**Crystals of three elements, with calculated effective hole mass, effective electron mass and minimum direct gap**

This entry gives effective hole mass, effective electron mass and minimum direct gap for 13 crystals of three elements. The values come from vdW-DF-cx calculations in VASP. Structures were relaxed with PBEsol before these calculations. Mean atomic mass does not depend on the calculations. The formula fixes it.

```
crystal,hole mass (mₑ),electron mass (mₑ),minimum direct gap (eV),mean atomic mass (u)
GaIn2N3 (Immm),0.648,0.089,0.4,56.9
ZnSiN2 (R3m),0.582,0.227,0.7,30.4
GaAlAs2 (R3m),0.176,0.063,0.8,61.6
Zn5HgS6 (P3m1),0.505,0.152,1.0,60.0
SrLi4N2 (I4_1/amd),4.517,0.266,1.2,20.5
Sc4InN5 (R-3m),0.387,0.370,1.4,36.5
Mg4AsI5 (P-62m),0.905,0.225,1.4,80.7
Sc2GaN3 (Immm),0.442,0.371,1.7,33.6
GaAlN2 (R3m),0.507,0.228,2.7,31.2
Al2GaN3 (Immm),0.722,0.385,2.9,27.6
Sr2SnO4 (I4/mmm),1.323,0.360,3.3,51.1
RbGaH4 (I-4m2),0.969,0.391,3.9,26.5
Li7NbO6 (R3),1.237,2.598,4.1,17.0
```

The largest minimum direct gap is that of Li7NbO6, at 4.1 eV. The smallest minimum direct gap is that of GaIn2N3, at 0.4 eV. There is a tendency here. Crystals with a larger effective electron mass usually have a larger minimum direct gap. An example that breaks the trend is Sc4InN5, whose effective electron mass of 0.370 mₑ is larger than the 0.228 mₑ of GaAlN2, but whose minimum direct gap of 1.4 eV is smaller than the 2.7 eV of GaAlN2. ZnSiN2 and Zn5HgS6 do not follow the trend either. The effective electron mass of ZnSiN2 (0.227 mₑ) is larger than that of Zn5HgS6 (0.152 mₑ), but the minimum direct gap of ZnSiN2 (0.7 eV) is smaller than the minimum direct gap of Zn5HgS6 (1.0 eV).